For 15 crystals that contain germanium, the elastic constant C33, Debye temperature, Young's modulus and maximum zone-centre phonon frequency without LO shift were calculated with PET-MAD-S 1.6, using UPET 0.3.1. The results are gathered in the table below.

```
crystal,C33 (GPa),elastic Debye temperature (K),Young's modulus (GPa),"max. phonon at Γ, no LO shift (cm⁻¹)"
GeSnPb4 (P3m1),63,138.19,38.5,180
Ge5Pb3 (R3m),68,144.62,33.6,276
Ge4Te3SeS4 (R3m),38,180.43,32.8,328
VGe2Sb (R3m),85,228.18,60.9,256
BaScGeF (P4/nmm),57,256.09,59.1,269
Pd6SiGe2 (P-6),157,259.47,100.9,311
Ge4Sn (I-4m2),87,272.50,79.0,270
Ge2TeSe (P4/mmm),149,284.16,91.5,94
BeAg2GeS4 (I-42m),117,300.64,70.2,562
Si4Ge5Sn3 (P3m1),138,313.84,89.5,436
Ta3V3GaGe (R3),254,329.59,180.5,293
NbRuGe (P-6m2),319,343.08,168.2,243
Sc2GeS (R-3m),128,421.73,122.0,283
WMoSiGe (P3m1),444,487.47,339.5,449
Ge5PbC6 (P3m1),396,592.22,294.7,758
```

The Debye temperature ranges from 138.19 K for GeSnPb4 to 592.22 K for Ge5PbC6. There is a tendency in the table for the Debye temperature to be higher where the Young's modulus is higher. Pd6SiGe2 and BeAg2GeS4 are one example that goes against this tendency. Pd6SiGe2 has the higher Young's modulus (100.9 GPa against 70.2 GPa), but its Debye temperature is lower: 259.47 K against 300.64 K. The calculations describe each crystal as if it existed, but they do not show that it can be made, and some of these crystals exist only on paper.